The maximum zone-centre phonon frequency without LO shift, formation energy and minimum optical phonon frequency shown here for 13 crystals that contain carbon were not measured but calculated, with PBEsol as implemented in VASP.

| crystal | max. phonon at Γ, no LO shift (cm⁻¹) | formation energy (eV/atom) | min. optical phonon at Γ (cm⁻¹) |
|---|---|---|---|
| LiNiBC (P4/nmm) | 1238.88 | 0.529 | −80.88 |
| GeC (wurtzite) | 754.01 | 0.362 | 149.32 |
| Si3PbC4 (Amm2) | 854.34 | 0.331 | 118.53 |
| HfSi5C6 (P3m1) | 921.01 | −0.159 | 15.59 |
| TiSi5C6 (P3m1) | 898.21 | −0.202 | 88.27 |
| AlNi3C (Pm-3m) | 671.45 | −0.239 | 110.94 |
| ZrV2C3 (I4/mmm) | 718.44 | −0.470 | 207.87 |
| Ta2C (R-3m) | 687.48 | −0.512 | 135.48 |
| ZrMoCN (P3m1) | 636.15 | −0.546 | 145.74 |
| Ta2NbC3 (P-3m1) | 668.69 | −0.664 | 109.44 |
| HfTiPC (P4/mmm) | 532.93 | −0.712 | −64.15 |
| NbVCN (P-6m2) | 730.79 | −0.769 | 241.60 |
| TaVCO (P-6m2) | 691.84 | −0.881 | 64.03 |

A tendency was apparent for the maximum zone-centre phonon frequency without LO shift to be higher in crystals whose formation energy was higher. An exception to this tendency was AlNi3C: its formation energy was higher than that of NbVCN (−0.239 eV/atom against −0.769 eV/atom), yet its maximum zone-centre phonon frequency without LO shift was lower (671.45 cm⁻¹ against 730.79 cm⁻¹).

Negative entries in the phonon frequency table represented imaginary frequencies. Their presence showed that the structure was unstable in this form. The calculations themselves did not show that all the crystals were attainable, and some were known only as theoretical structures.